### Effective hole mass and band gap of crystals of two elements

We ran LDA calculations in SIESTA for 15 crystals of two elements. The table shows the resulting effective hole mass and band gap. Before the calculations, the structures were relaxed with r2SCAN.

```
crystal        hole mass (mₑ)  band gap (eV)
GeO2 (Pbca)             4.445            1.8
Ga4Cl7 (R-3m)           2.411            2.8
HfO2 (rutile)           2.198            3.7
Ga4Br7 (R-3m)           1.888            1.9
TiO2 (Pbca)             1.446            2.2
SnO2 (rutile)           1.400            0.8
SiO2 (rutile)           1.264            5.5
Ga4I7 (R-3m)            1.166            0.6
SiC (R3m)               0.635            1.9
ZrS2 (Pca2_1)           0.406            0.8
Cu2O (Pn-3m)            0.385            0.5
HfS2 (Pca2_1)           0.358            1.0
SnC (P6_3mc)            0.249            1.1
Si7Ge (Cm)              0.198            0.5
Si3Ge11 (Cm)            0.066            0.4
```

Of all crystals here, GeO2 has the largest effective hole mass (4.445 mₑ) and Si3Ge11 the smallest effective hole mass (0.066 mₑ). The effective hole mass and the band gap mostly go together: a larger effective hole mass usually means a larger band gap. Not all crystals follow this. GeO2 has a larger effective hole mass than SiO2, 4.445 mₑ against 1.264 mₑ. Its band gap, 1.8 eV, is still smaller than the 5.5 eV of SiO2. Ga4I7 and SnC break the trend too. The effective hole mass is 1.166 mₑ for Ga4I7 and 0.249 mₑ for SnC, so it is larger for Ga4I7. The band gap is 0.6 eV for Ga4I7 and 1.1 eV for SnC, so Ga4I7's band gap is smaller. For the 6 crystals that contain oxygen, the effective hole mass averages 1.856 mₑ. The remaining crystals average 0.820 mₑ. Replacing one element by the next in its group lowers the effective hole mass each time (Ga4Cl7 2.411 mₑ, Ga4Br7 1.888 mₑ, Ga4I7 1.166 mₑ).